The table lists the volume per atom, maximum zone-centre phonon frequency without LO shift and density of 9 crystals of three elements. All values were calculated with MACE-MPA-0 in MACE.

```json
[
  {"crystal": "B6PN5", "structure": "Cm", "volume per atom (Å³)": 6.941, "max. phonon at Γ, no LO shift (cm⁻¹)": 956.4, "density (g/cm³)": 3.3},
  {"crystal": "Zr3NbO8", "structure": "I4/mmm", "volume per atom (Å³)": 11.194, "max. phonon at Γ, no LO shift (cm⁻¹)": 632.1, "density (g/cm³)": 6.1},
  {"crystal": "AlCoMo", "structure": "P31m", "volume per atom (Å³)": 13.467, "max. phonon at Γ, no LO shift (cm⁻¹)": 403.8, "density (g/cm³)": 7.5},
  {"crystal": "Mg5Te4Se", "structure": "R3m", "volume per atom (Å³)": 32.732, "max. phonon at Γ, no LO shift (cm⁻¹)": 276.5, "density (g/cm³)": 3.6},
  {"crystal": "Mn2Zn3Ni", "structure": "P4/mmm", "volume per atom (Å³)": 13.059, "max. phonon at Γ, no LO shift (cm⁻¹)": 246.8, "density (g/cm³)": 7.7},
  {"crystal": "ScNiBi", "structure": "half-Heusler", "volume per atom (Å³)": 20.466, "max. phonon at Γ, no LO shift (cm⁻¹)": 212.7, "density (g/cm³)": 8.5},
  {"crystal": "TiTaMo2", "structure": "Cmm2", "volume per atom (Å³)": 16.579, "max. phonon at Γ, no LO shift (cm⁻¹)": 211.4, "density (g/cm³)": 10.5},
  {"crystal": "Ni3Ag3Sn2", "structure": "P4mm", "volume per atom (Å³)": 16.154, "max. phonon at Γ, no LO shift (cm⁻¹)": 193.4, "density (g/cm³)": 9.5},
  {"crystal": "Ni3AuSn2", "structure": "P-3m1", "volume per atom (Å³)": 15.161, "max. phonon at Γ, no LO shift (cm⁻¹)": 187.1, "density (g/cm³)": 11.1}
]
```

- A trend links the two properties. When the density is higher, the maximum zone-centre phonon frequency without LO shift is usually lower.
- An exception is Zr3NbO8. Its density of 6.1 g/cm³ is higher than the 3.6 g/cm³ of Mg5Te4Se. Its maximum zone-centre phonon frequency without LO shift of 632.1 cm⁻¹ is higher than the 276.5 cm⁻¹ of Mg5Te4Se.
- For the 4 crystals that contain nickel, the maximum zone-centre phonon frequency without LO shift averages 210.0 cm⁻¹. The remaining crystals average 496.0 cm⁻¹.
- The highest maximum zone-centre phonon frequency without LO shift in the table belongs to B6PN5 (956.4 cm⁻¹). The lowest maximum zone-centre phonon frequency without LO shift belongs to Ni3AuSn2 (187.1 cm⁻¹).